The table below holds the elastic constant C33, minimum optical phonon frequency and maximum zone-centre phonon frequency without LO shift for 7 crystals of space group P4/mmm that contain iodine. All values are computed with PBE in VASP.

| crystal | C33 (GPa) | min. optical phonon at Γ (cm⁻¹) | max. phonon at Γ, no LO shift (cm⁻¹) |
|---|---|---|---|
| CsCdIBr2 | 38.2 | 17.59 | 118.8 |
| NaLaAsI | 62.6 | 21.42 | 175.4 |
| Tl2IBr | 33.3 | 11.37 | 85.4 |
| RbKIBr | 24.0 | 29.26 | 102.1 |
| K6IBrO2 | 39.5 | 40.83 | 297.0 |
| Cs2IBr | 23.9 | 30.76 | 73.1 |
| Cs2GePbI6 | 35.8 | -99.59 | 107.9 |

Across this table, the maximum zone-centre phonon frequency without LO shift shows no clear dependence on the minimum optical phonon frequency. The 3 crystals that contain caesium have a mean minimum optical phonon frequency of -17.08 cm⁻¹, the others one of 25.72 cm⁻¹. Of all the crystals here, K6IBrO2 has the highest minimum optical phonon frequency (40.83 cm⁻¹) and Cs2GePbI6 the lowest minimum optical phonon frequency (-99.59 cm⁻¹).

Negative values in the frequency column are imaginary frequencies. They show that the structure, as given, is not stable.